Each row gives one of 7 crystals that contain oxygen. The columns hold the band gap, volume per atom and density, as calculated with revPBE in the unnamed code.

| crystal | structure | band gap (eV) | volume per atom (Å³) | density (g/cm³) |
|---|---|---|---|---|
| SiO2 | C222_1 | 5.610 | 16.16 | 2.1 |
| CaBe3O4 | P-62c | 3.997 | 10.21 | 2.7 |
| LiAlO2 | R-3m | 6.004 | 8.47 | 3.2 |
| SrBe3O4 | P-62c | 4.229 | 10.63 | 3.5 |
| LiGaO2 | R-3m | 3.658 | 9.41 | 4.8 |
| NbO2 | rutile | 0.000 | 12.14 | 5.7 |
| MgIn2SnO6 | P-6m2 | 0.000 | 13.39 | 5.8 |

A larger band gap usually goes with a lower density here. This is a tendency, not a strict rule. LiAlO2 and SiO2 do not fit the tendency. The band gap is 6.004 eV for LiAlO2 and 5.610 eV for SiO2. The density is 3.2 g/cm³ for LiAlO2 and 2.1 g/cm³ for SiO2, so the density of LiAlO2 is higher.